Using the unnamed code, r2SCAN calculations were carried out for 8 point defects in crystals that contain rubidium. The table holds their calculated maximum gap near the Fermi level and maximum atomic spin moment. The crystal structures had been relaxed with PBEsol before these calculations.

| crystal | crystal structure | defect | max. gap near the Fermi level (eV) | max. spin moment of an atom (μB) |
|---|---|---|---|---|
| RbKAlAgF6 | F-43m | F vacancy, cell of 39 atoms | 1.97 | 0.2 |
| CsRb3H4 | Pm-3m | H vacancy (next to 2 Cs and 4 Rb), cell of 31 atoms | 2.12 | 0.0 |
| RbLaS2 | R-3m | La vacancy, cell of 27 atoms | 2.97 | 0.3 |
| Cs3RbI2Br2 | R-3m | Br vacancy, cell of 31 atoms | 3.57 | 0.0 |
| RbKAl2F8 | Cmmm | Ge-doped, cell of 24 atoms | 4.16 | 0.2 |
| Cs3Rb3IBr2Cl3 | Cmm2 | Cs vacancy (next to 2 Br, 4 Cl, 4 Cs, 2 I and 2 Rb), cell of 35 atoms | 5.03 | 0.2 |
| RbBF4 | Cmcm | F vacancy (site 2 of 2), cell of 35 atoms | 5.31 | 0.1 |
| RbKAs2F12 | P-1 | Si-doped, cell of 32 atoms | 5.96 | 0.2 |

No clear relation between the maximum gap near the Fermi level and the maximum atomic spin moment appeared in this table. The largest maximum gap near the Fermi level in the table belonged to Si-doped RbKAs2F12 (5.96 eV), the smallest to the F vacancy in RbKAlAgF6 (1.97 eV).